Films with (001) faces that contain indium: surface energy and mean nearest-neighbour distance

The table below lists the surface energy and mean nearest-neighbour distance of 9 films with (001) faces that contain indium, calculated with SevenNet-0 in SevenNet 0.13.0.

```
crystal,crystal structure,film,surface energy (J/m²),mean nearest-neighbour distance (Å)
AlInO3(001),C2/m,11.7 Å,1.313,1.848
TaInO4(001),P2/c,10.3 Å,1.130,1.955
In2O3(001),C2/m,13.2 Å,0.694,2.152
LaInO3(001),Pnma,8.7 Å,0.970,2.192
InN(001),rock salt,16.3 Å,0.249,2.295
TaInSe2S2(001),P2_1/c,6.3 Å,0.012,2.402
In2Ni3Bi2(001),C2/m,15.4 Å,0.564,2.602
InTe(001),rock salt,15.7 Å,0.101,3.050
In(001),bcc,13.3 Å,0.288,3.252
```

There was a general trend in the table for the mean nearest-neighbour distance to be smaller when the surface energy was higher. In(001) and TaInSe2S2(001) went against the tendency. The surface energy was higher for In(001) (0.288 J/m²) than for TaInSe2S2(001) (0.012 J/m²), while the mean nearest-neighbour distance of In(001) (3.252 Å) was larger than that of TaInSe2S2(001) (2.402 Å).

The trend also failed for In2Ni3Bi2(001) and InN(001). Although In2Ni3Bi2(001) had a higher surface energy than InN(001) (0.564 J/m² vs. 0.249 J/m²), the mean nearest-neighbour distance of In2Ni3Bi2(001) (2.602 Å) was larger than that of InN(001) (2.295 Å). In(001) came out with the largest mean nearest-neighbour distance, 3.252 Å, while AlInO3(001) had the smallest mean nearest-neighbour distance, 1.848 Å.